## Calculated mean nearest-neighbour distance and formation energy of crystals of space group Pmm2

VASP calculations at the r2SCAN level gave the mean nearest-neighbour distance and formation energy of 17 crystals of space group Pmm2 shown in the table.

```
crystal      mean nearest-neighbour distance (Å)  formation energy (eV/atom)
Zr2HfAlN4                                   2.16                     -1.7394
Ta5WN6                                      2.21                     -1.1615
KGaTeO                                      2.32                     -1.1475
Ta3VW2N6                                    2.18                     -0.9872
Al5GaSb2As4                                 2.49                     -0.4656
ZrTi2MoSi4                                  2.56                     -0.4181
AlIn7As8                                    2.59                     -0.4139
Ni3Si2Ge                                    2.32                     -0.3099
Pt8SiGe3                                    2.44                     -0.2734
Cu3SbS4                                     2.29                     -0.2396
HfWC2                                       2.22                     -0.1341
Mo2AsN                                      2.33                     -0.1316
Ga6Bi5Sb                                    2.72                     -0.0513
Co6NiRh                                     2.46                     -0.0001
Si3Ge3SnC                                   2.22                      0.2628
SnGeSiC                                     2.11                      0.4448
SiSnC2                                      1.84                      0.7540
```

The values show no clear connection between mean nearest-neighbour distance and formation energy. The largest mean nearest-neighbour distance in the table is that of Ga6Bi5Sb, 2.72 Å, and the smallest is that of SiSnC2, 1.84 Å. For Ta5WN6 and Si3Ge3SnC, the mean nearest-neighbour distance is nearly the same (2.21 Å, 2.22 Å), whereas the formation energy is -1.1615 eV/atom for Ta5WN6 and 0.2628 eV/atom for Si3Ge3SnC.